For 14 films that contain copper, the table gives surface energy and mean nearest-neighbour distance as calculated with SevenNet-l3i5 in SevenNet.

| crystal | crystal structure | film | surface energy (J/m²) | mean nearest-neighbour distance (Å) |
|---|---|---|---|---|
| Co2Cu(100) | I4/mmm | 3.8 Å | 2.18 | 2.3164 |
| TiCuRu2(110) | P4/mmm | 4.3 Å | 1.99 | 2.4646 |
| Ni2Cu3(100) | C2/m | 10.8 Å | 1.86 | 2.4601 |
| CoCu(10-10) | P-3m1 | 4.3 Å | 1.83 | 2.4220 |
| NiCu2(001) | I4/mmm | 21.1 Å | 1.47 | 2.5043 |
| ZrCuSiAs(100) | P4/nmm | 7.3 Å | 1.37 | 2.5030 |
| Al2Cu(110) | antifluorite | 4.0 Å | 1.25 | 2.5054 |
| Al3Cu2(0001) | P-3m1 | 10.0 Å | 1.24 | 2.4762 |
| Al2CuAgO4(11-20) | P-6m2 | 5.8 Å | 1.03 | 1.8547 |
| ScCu(110) | CsCl type | 4.6 Å | 0.90 | 2.6196 |
| Cu2O(111) | Pn-3m | 4.9 Å | 0.78 | 1.8424 |
| Cu2AuSn(100) | Ama2 | 6.7 Å | 0.72 | 2.6045 |
| CuAgAs2S2(100) | Pmn2_1 | 7.8 Å | 0.23 | 2.2955 |
| CuCl(11-20) | wurtzite | 5.6 Å | -0.03 | 2.2225 |

Comparing the mean nearest-neighbour distance with the surface energy row by row gives no clear pattern. The mean nearest-neighbour distance hardly separates Co2Cu(100) (2.3164 Å) from CuAgAs2S2(100) (2.2955 Å). Their surface energy, however, does: 2.18 J/m² for Co2Cu(100) and 0.23 J/m² for CuAgAs2S2(100). Looking at the mean nearest-neighbour distance alone, the range runs from 1.8424 Å for Cu2O(111) to 2.6196 Å for ScCu(110).